## Mean nearest-neighbour distance and density of crystals that contain vanadium

We have now calculated the mean nearest-neighbour distance and density for 11 crystals that contain vanadium, using PET-OMat-S in UPET 0.3.1, and the results are collected in the table. We did not calculate the mean atomic mass. It is simply worked out from the formula.

| crystal | structure | mean nearest-neighbour distance (Å) | mean atomic mass (u) | density (g/cm³) |
|---|---|---|---|---|
| Ca3NbVO8 | Cm | 1.9169 | 30.16 | 3.4 |
| Li4VSbO6 | C2 | 2.0535 | 24.70 | 4.2 |
| V3Ga3N8 | P-6 | 1.8131 | 33.86 | 4.3 |
| VCuS2 | P-3m1 | 2.4597 | 44.65 | 4.9 |
| VMnB2 | Amm2 | 1.9890 | 31.88 | 6.1 |
| V3Se4 | C2/m | 2.4943 | 66.96 | 6.2 |
| V3Ge | P6_3/mmc | 2.5767 | 56.36 | 6.8 |
| V6CoNi | Pm-3 | 2.3887 | 52.91 | 7.0 |
| Nb3VN4 | P-6m2 | 2.1927 | 48.21 | 7.6 |
| HfVGa4 | Pmmm | 2.6218 | 84.72 | 8.5 |
| VW4Si10 | I4/mmm | 2.5844 | 71.14 | 8.7 |

On the whole, the mean atomic mass follows the mean nearest-neighbour distance upward, although some crystals may not fit the trend. Compare Li4VSbO6 with V3Ga3N8. The mean nearest-neighbour distance is larger for Li4VSbO6 (2.0535 Å against 1.8131 Å), but the mean atomic mass of Li4VSbO6 is lower (24.70 u against 33.86 u). Of the crystals in the table, HfVGa4 has the largest mean nearest-neighbour distance, at 2.6218 Å, and V3Ga3N8 the smallest, at 1.8131 Å.